Point defects in crystals that contain barium: change in volume per atom and density of states near the Fermi level

The change in volume per atom and density of states near the Fermi level of 8 point defects in crystals that contain barium were computed with PBEsol in GPAW. The table collects the results.

\begin{tabular}{lrrrr}
\hline
crystal & crystal structure & defect & change in volume (\%) & DOS within 0.4 eV of the Fermi level (states/eV per atom) \\
\hline
Ba3Al2Si2 & Immm & 10\% Ge & 0.17 & 0.529 \\
KBaNa4 & P-6m2 & 12.5\% Hf & -9.30 & 0.973 \\
BaPtSi3 & I4mm & Ca-doped, cell of 25 atoms & -1.85 & 0.315 \\
BaGe5 & Imma & 3.33\% As & 0.31 & 0.296 \\
BaCu2AsP & I4mm & Sb-doped, cell of 25 atoms & 1.66 & 0.447 \\
BaPtGe & P2\_13 & 25\% K & -0.34 & 0.414 \\
BaAl2In2 & Imm2 & 25\% Si & -0.70 & 0.319 \\
Ba2CuO3 & Immm & 16.7\% N & 0.13 & 0.353 \\
\hline
\end{tabular}

We find no clear link between the density of states near the Fermi level and the change in volume per atom here. Of all entries, KBaNa4 with 12.5% Hf has the highest density of states near the Fermi level (0.973 states/eV per atom). BaGe5 with 3.33% As has the lowest (0.296 states/eV per atom).